This table lists the band gap and mean nearest-neighbour distance of 7 crystals of space group P4/nbm. All values were calculated with PBE in GPAW 26.7.0.

```
crystal  band gap (eV)  mean nearest-neighbour distance (Å)
HfTiO4             2.9                                 1.93
ZrTiO4             2.9                                 1.93
ZrTiS4             0.3                                 2.40
GeCO4              0.0                                 1.54
Hf4AlGa            0.0                                 2.81
ZrTiSe4            0.0                                 2.54
SnCO4              0.0                                 1.56
```

In this set, Hf4AlGa has the largest mean nearest-neighbour distance: 2.81 Å. GeCO4 lies at the other end, with 1.54 Å. In this table, knowing the mean nearest-neighbour distance of a crystal tells you little about its band gap. The two are not clearly linked. Here is a simple series: ZrTiO4 1.93 Å, ZrTiS4 2.40 Å, ZrTiSe4 2.54 Å. Going down the group, the mean nearest-neighbour distance increases every time.